Calculated ionisation energy, minimum direct gap and electron affinity of films that contain boron

Values of ionisation energy, minimum direct gap and electron affinity for 9 films that contain boron are given below. They were calculated with GPAW 26.7.0 at the WC level. The crystal structures were relaxed beforehand with PBEsol.

```
crystal,crystal structure,film,ionisation energy (eV),minimum direct gap (eV),electron affinity (eV)
B3P2N(110),–,"10 Å, N at the surface",4.91,0.66,4.246
AlBPN(11-20),R3m,7.9 Å,5.17,1.31,4.262
BN(110),zinc blende,5.1 Å,6.37,3.22,3.927
B2CS(11-20),R3m,8.7 Å,4.75,0.95,4.195
GaBSb2(11-20),R3m,8.0 Å,4.58,0.73,4.211
BP(110),–,"10 Å, P at the surface",5.57,1.46,5.149
GaBSbAs(11-20),R3m,7.7 Å,4.88,0.94,4.323
B3AsP2(110),–,"10 Å, As at the surface",5.21,1.58,4.779
AlBN2(11-20),P3m1,7.1 Å,5.00,2.53,2.495
```

Of all crystals listed, BN(110) has the largest minimum direct gap (3.22 eV) and B3P2N(110) the smallest (0.66 eV). Crystals with a larger minimum direct gap mostly have a higher ionisation energy as well. Compare B2CS(11-20) with B3P2N(110). The minimum direct gap is 0.95 eV for B2CS(11-20) and 0.66 eV for B3P2N(110). The ionisation energy is 4.75 eV for B2CS(11-20) and 4.91 eV for B3P2N(110), so B2CS(11-20) has the lower ionisation energy despite its larger minimum direct gap. The 4 crystals that contain nitrogen have a mean minimum direct gap of 1.93 eV. The others have a mean of 1.13 eV.